The table lists the electron affinity, surface energy, band gap and ionisation energy of 10 films that contain sodium, calculated with r2SCAN in GPAW.

| crystal | crystal structure | film | electron affinity (eV) | surface energy (J/m²) | band gap (eV) | ionisation energy (eV) |
|---|---|---|---|---|---|---|
| Na3Bi(0001) | P6_3/mmc | 4.8 Å | 2.211 | 0.287 | 0.6 | 2.78 |
| NaCuSe(100) | P4/nmm | 6.0 Å | 2.916 | 0.448 | 0.7 | 3.58 |
| Na3Sb(0001) | P6_3/mmc | 4.8 Å | 1.812 | 0.305 | 1.0 | 2.80 |
| KNaTe(001) | Pnma | 18.5 Å | 1.253 | 0.314 | 2.4 | 3.66 |
| Na2Se(110) | antifluorite | 14.5 Å | 2.261 | 0.398 | 2.5 | 4.80 |
| NaH(001) | rock salt | 7.2 Å | 0.625 | 0.247 | 3.7 | 4.37 |
| Na2PtH6(110) | Fm-3m | 7.7 Å | 2.322 | 0.315 | 4.1 | 6.47 |
| NaHO(010) | P2_1/m | 5.1 Å | 1.370 | 0.574 | 3.1 | 4.47 |
| NaCl(001) | rock salt | 5.6 Å | 1.195 | 0.192 | 5.9 | 7.13 |
| Na3BiO4(100) | I-42m | 7.9 Å | 4.992 | 0.818 | 1.1 | 6.13 |

The electron affinity of Na3BiO4(100), 4.992 eV, is the maximum of the set. The minimum, 0.625 eV, belongs to NaH(001). The data show a general trend of surface energy rising with electron affinity. Compared with NaHO(010), Na2PtH6(110) has a larger electron affinity (2.322 eV against 1.370 eV), while its surface energy is lower (0.315 J/m² against 0.574 J/m²). Another exception concerns Na3Bi(0001) and KNaTe(001). Although Na3Bi(0001) has the larger electron affinity of the two (2.211 eV against 1.253 eV), the surface energy of Na3Bi(0001) is lower (0.287 J/m² against 0.314 J/m²).